Calculated ionisation energy, electron affinity and band gap of films with (100) faces that contain oxygen

Below are 10 films with (100) faces that contain oxygen with their ionisation energy, electron affinity and band gap. All values were calculated with LAK in VASP. I should mention that the crystal structures were relaxed beforehand with PBEsol, not with the method used here.

```
crystal        crystal structure                    film  ionisation energy (eV)  electron affinity (eV)  band gap (eV)
SrLaGaO4(100)               I4mm                   9.6 Å                    4.65                     1.5           3.14
ZrO2(100)               P4_2/nmc                   5.4 Å                    5.02                     2.0           3.04
LaCuSeO(100)              P4/nmm                   8.0 Å                    3.67                     2.0           1.67
ZrHfO4(100)                 Pmmn                   7.1 Å                    6.16                     2.1           4.09
NaNO2(100)                  Imm2                   3.5 Å                    6.14                     2.8           3.37
HfO2(100)                      –  10 Å, O at the surface                    7.59                     3.0           4.63
HfWO4(100)                  P2_1                   9.8 Å                    4.71                     4.2           0.48
SiGeO4(100)               Pmn2_1                   8.4 Å                    7.31                     5.5           1.85
CaMnO3(100)                 Pnma                  10.6 Å                    6.25                     5.6           0.67
LiCuO2(100)                 C2/m                  12.5 Å                    6.43                     5.7           0.74
```

If you compare two crystals, the one with the larger electron affinity usually has the higher ionisation energy as well. Take HfWO4(100) and ZrHfO4(100), which do not fit: the electron affinity of HfWO4(100) is larger (4.2 eV, against 2.1 eV for ZrHfO4(100)), whilst its ionisation energy is lower (4.71 eV, against 6.16 eV). Likewise, CaMnO3(100) has an electron affinity of 5.6 eV and HfO2(100) one of 3.0 eV, so the electron affinity of CaMnO3(100) is larger. Even so, the ionisation energy of CaMnO3(100) (6.25 eV) is lower than that of HfO2(100) (7.59 eV). The ionisation energy is highest for HfO2(100), at 7.59 eV, and lowest for LaCuSeO(100), at 3.67 eV.